**Minimum direct gaps for crystals of space group C2/m**

For 11 crystals of space group C2/m, minimum direct gaps were calculated with HSE06@PBE, using GPAW. All geometries come from an earlier relaxation with PBE. The mean atomic mass follows directly from the composition and was not calculated. Calculations of this kind leave open whether all these crystals can be made. Some exist only on paper.

\begin{tabular}{lrr}
\hline
crystal & mean atomic mass (u) & minimum direct gap (eV) \\
\hline
Mg2Al3GaO8 & 23.38 & 5.5 \\
MgGeC2N4 & 22.12 & 2.2 \\
Cs2LaLuS4 & 88.49 & 3.3 \\
K4LiAlF8 & 24.45 & 7.9 \\
MgSnC2N4 & 27.88 & 1.7 \\
Li6Br3N & 29.54 & 3.5 \\
In2O3 & 55.53 & 2.2 \\
SiGe2 & 57.78 & 1.4 \\
In2Ge2O7 & 44.26 & 3.4 \\
MgMoPb2O6 & 63.06 & 3.5 \\
Rb2LaLuS4 & 76.63 & 3.5 \\
\hline
\end{tabular}

Between the mean atomic mass and the minimum direct gap of these crystals no clear connection appears. The largest minimum direct gap belongs to K4LiAlF8 (7.9 eV), the smallest to SiGe2 (1.4 eV).